Here are the calculated band gap and volume per atom for 7 crystals that contain nitrogen, obtained with vdW-DF3-opt1 in Quantum ESPRESSO. The mean atomic masses are taken from the formulas and were not calculated.

| crystal | structure | mean atomic mass (u) | band gap (eV) | volume per atom (Å³) |
|---|---|---|---|---|
| MgScNO | P4/mmm | 24.82 | 0.826 | 10.5 |
| ZrCdN2 | P3m1 | 57.91 | 1.258 | 13.8 |
| InAlN2 | Pmc2_1 | 42.45 | 1.335 | 12.9 |
| ZnAlNO | Pmc2_1 | 30.59 | 1.950 | 11.1 |
| AlBN2 | Pmc2_1 | 16.45 | 4.093 | 8.1 |
| AlN | rock salt | 20.49 | 4.421 | 8.3 |
| ZrCuN2 | P3m1 | 45.70 | 0.000 | 11.8 |

Crystals with a higher mean atomic mass mostly have a smaller band gap, though not without exceptions. Not every pair follows the tendency. InAlN2 has a higher mean atomic mass than MgScNO (42.45 u against 24.82 u), yet its band gap of 1.335 eV is larger than the 0.826 eV of MgScNO. The band gap ranges from 0.000 eV for ZrCuN2 to 4.421 eV for AlN. Of the crystals, 4 contain aluminium. Their mean band gap is 2.950 eV, that of the others 0.695 eV.